I calculated the density and volume per atom of 13 crystals that contain arsenic with CHGNet 0.3.0 in the chgnet package, and the table below lists the results. I did not calculate the mean atomic mass. It comes from the chemical formula alone.

| crystal | density (g/cm³) | mean atomic mass (u) | volume per atom (Å³) |
|---|---|---|---|
| GaIn3As4 (P-43m) | 5.28 | 89 | 28.0 |
| In2AsP (Cm) | 4.97 | 84 | 28.0 |
| GaAs (zinc blende) | 5.07 | 72 | 23.7 |
| YAl2InAs4 (P4/mmm) | 5.24 | 70 | 22.1 |
| AlGa5As6 (Cm) | 4.80 | 69 | 23.8 |
| AlGa4As4P (Cm) | 4.59 | 64 | 23.0 |
| Ga3As2N (P3m1) | 5.34 | 62 | 19.3 |
| Al4GaSbAs4 (R3m) | 4.03 | 60 | 24.7 |
| Al2GaAs3 (P3m1) | 4.08 | 58 | 23.6 |
| AlAs (rock salt) | 4.57 | 51 | 18.5 |
| AlB4SbAs4 (Cm) | 4.91 | 49 | 16.6 |
| AlBAs2 (P3m1) | 4.32 | 47 | 18.1 |
| Al2BAsP2 (Imm2) | 3.04 | 34 | 18.4 |

Crystals with a higher mean atomic mass mostly have a higher density as well, though not without exceptions. An exception I find is In2AsP, whose mean atomic mass (84 u) is higher than that of Ga3As2N (62 u) while its density (4.97 g/cm³) is lower than that of Ga3As2N (5.34 g/cm³). I find In2AsP less dense than Ga3As2N even though its atoms are heavier. This comes from the volume per atom, which is 28.0 Å³ for In2AsP and 19.3 Å³ for Ga3As2N. The density ranges from 3.04 g/cm³ for Al2BAsP2 to 5.34 g/cm³ for Ga3As2N.